We calculated the density of states near the Fermi level and work function for 7 films with (11-20) faces that contain aluminium and collected the results in the table below. The method was r2SCAN, and the program was GPAW. We did not relax the structures in this step. They had already been relaxed with PBE.

```
crystal           crystal structure    film  DOS within 0.2 eV of the Fermi level (states/eV per atom)  work function (eV)
TaAl(11-20)                    R-3m   8.8 Å                                                        0.6                 3.8
SrZnAlSi2(11-20)               P3m1   8.3 Å                                                        0.5                 4.1
SrAlGe(11-20)                 P-6m2   8.7 Å                                                        0.5                 3.8
TiAl(11-20)                 WC type   7.2 Å                                                        0.7                 3.4
CaAlSi(11-20)                 P-6m2  10.5 Å                                                        0.4                 4.2
CaAl2Si2(11-20)               P-3m1   6.2 Å                                                        0.2                 4.2
AlCu(11-20)                    R-3m   8.3 Å                                                        0.4                 4.5
```

When we sorted the crystals by density of states near the Fermi level, the work function mostly went the other way: where the density of states near the Fermi level was higher, the work function was usually smaller. The trend did not hold for every pair. AlCu(11-20) had the higher density of states near the Fermi level (0.4 states/eV per atom against 0.2 states/eV per atom), yet its work function (4.5 eV) was larger than that of CaAl2Si2(11-20) (4.2 eV). The work function was largest for AlCu(11-20) at 4.5 eV and smallest for TiAl(11-20) at 3.4 eV.